# Films that contain cadmium: calculated minimum direct gap and ionisation energy

Calculated with PBEsol+D3(BJ) in SIESTA, the minimum direct gap and ionisation energy of 7 films that contain cadmium are collected in the table below.

| crystal | crystal structure | film | minimum direct gap (eV) | ionisation energy (eV) |
|---|---|---|---|---|
| Cd2TeSe(100) | Pmn2_1 | 8.9 Å | 1.76 | 5.653 |
| ZnCdSe2(11-20) | R3m | 4.1 Å | 2.36 | 5.761 |
| CdZnS2(11-20) | P3m1 | 3.9 Å | 2.96 | 6.408 |
| CdS(11-20) | wurtzite | 4.1 Å | 2.61 | 6.108 |
| ZnCdO2(100) | Pmn2_1 | 5.1 Å | 1.13 | 5.595 |
| Zn3Cd2S5(11-20) | R3m | 7.8 Å | 2.45 | 6.258 |
| Cd2HgS3(11-20) | P3m1 | 8.3 Å | 1.52 | 5.766 |

Minimum direct gap ranges from 1.13 eV for ZnCdO2(100) up to 2.96 eV for CdZnS2(11-20). As a general tendency, a higher ionisation energy goes with a larger minimum direct gap in this table. One exception: Zn3Cd2S5(11-20) has the higher ionisation energy (6.258 eV against 6.108 eV for CdS(11-20)), yet its minimum direct gap (2.45 eV) is smaller than that of CdS(11-20) (2.61 eV).